**Table of band gap, electron affinity and ionisation energy for films that contain gallium**

For 7 films that contain gallium, the band gap, electron affinity and ionisation energy were calculated with HSE06, using the unnamed code, and are collected in the table below. The crystal structures were relaxed beforehand with PBE.

| crystal | crystal structure | film | band gap (eV) | electron affinity (eV) | ionisation energy (eV) |
|---|---|---|---|---|---|
| GaIn4P5(11-20) | R3m | 8.3 Å | 2.0 | 3.710 | 5.7 |
| GaSb(110) | zinc blende | 11.0 Å | 1.0 | 3.861 | 4.9 |
| Sc3GaN4(100) | I4/mmm | 11.2 Å | 2.0 | 2.402 | 4.4 |
| Ga5As4P(11-20) | R3m | 8.1 Å | 1.7 | 3.721 | 5.5 |
| GaIn3N4(010) | Cm | 8.7 Å | 1.4 | 4.539 | 5.9 |
| GaIn4As5(100) | Imm2 | 8.6 Å | 1.4 | 3.902 | 5.3 |
| Al3GaInAs5(11-20) | R3m | 6.2 Å | 0.9 | 4.683 | 5.6 |

The electron affinity mostly runs against the band gap: crystals with a larger band gap generally show a smaller electron affinity. Not every pair follows the tendency. GaIn3N4(010) has the larger band gap (1.4 eV, compared with 1.0 eV for GaSb(110)), yet its electron affinity is larger (4.539 eV, compared with 3.861 eV).